**On the lattice parameter a and elastic constant C33 of crystals of space group R3 that contain oxygen**

We calculated the lattice parameter a and elastic constant C33 of 14 crystals of space group R3 that contain oxygen with SevenNet-l3i5 in SevenNet. The table reports the results.

```
crystal      a (Å)  C33 (GPa)
La2LuScO6    5.792        147
LaLuYScO6    5.701        172
AlIn3O6      5.388        228
Al4GaBi3O12  5.301        243
Al2Ga5BiO12  5.120        242
Fe2BiSbO6    5.550        136
Al2CdGeO6    5.089        313
Li2NbBiO6    5.433         92
ScIn3O6      5.521        206
NaNb2CuO6    5.408        178
ScAl2InO6    5.171        238
Fe2RuBiO6    5.361        164
Sc2RuBiO6    5.500        160
ScFe2RuO6    5.243        208
```

The lattice parameter a ranges from 5.089 Å for Al2CdGeO6 to 5.792 Å for La2LuScO6. Where the elastic constant C33 is higher, the lattice parameter a is usually smaller. The tendency does not hold for LaLuYScO6 and Li2NbBiO6. Although the elastic constant C33 is higher for LaLuYScO6, at 172 GPa compared with 92 GPa, its lattice parameter a of 5.701 Å is larger than the 5.433 Å of Li2NbBiO6. The comparison of ScIn3O6 and Fe2RuBiO6 likewise runs against the tendency. ScIn3O6 has an elastic constant C33 of 206 GPa, which is higher than the 164 GPa of Fe2RuBiO6. Its lattice parameter a of 5.521 Å is nevertheless larger than the 5.361 Å of Fe2RuBiO6. Averaged over the 5 crystals that contain aluminium, the lattice parameter a is 5.214 Å. For the remaining crystals the mean is 5.501 Å.